A table of crystals of space group Pm that contain nitrogen with their lattice parameter b and band gap

Calculations with LDA in CP2K 2026.2 supply the lattice parameter b and band gap of 13 crystals of space group Pm that contain nitrogen, and these values make up the table below.

| crystal | b (Å) | band gap (eV) |
|---|---|---|
| In6As4PN | 4.1119 | 0.00 |
| Ga2In2As3N | 3.8429 | 0.00 |
| GaInAsN | 3.6161 | 0.00 |
| GaIn3AsN3 | 3.5161 | 0.00 |
| ScAlIn2N4 | 3.3810 | 1.31 |
| Y2AlGa3In2N8 | 3.3785 | 1.10 |
| Al2Ga2AsN3 | 3.3191 | 0.00 |
| Y2GaBN4 | 3.2456 | 1.68 |
| Zr2Si2GeSnN8 | 3.1594 | 1.96 |
| Mg2ZnAl2Si3N8 | 3.0366 | 2.37 |
| Si5SnN8 | 2.9690 | 3.58 |
| Si3GeC2N8 | 2.7708 | 1.91 |
| Si3C3N8 | 2.6793 | 2.26 |

The mean band gap is 0.00 eV among the 5 crystals that contain arsenic and 2.02 eV among the rest. A larger lattice parameter b is generally accompanied by a smaller band gap in this table. Consider, as a counterexample, ScAlIn2N4 and Al2Ga2AsN3. The lattice parameter b is 3.3810 Å for ScAlIn2N4 and 3.3191 Å for Al2Ga2AsN3, whereas the band gap is 1.31 eV and 0.00 eV, so the band gap of ScAlIn2N4 is larger despite its larger lattice parameter b.

Calculations of this kind leave open whether every one of these crystals can be made, and some of them exist only on paper.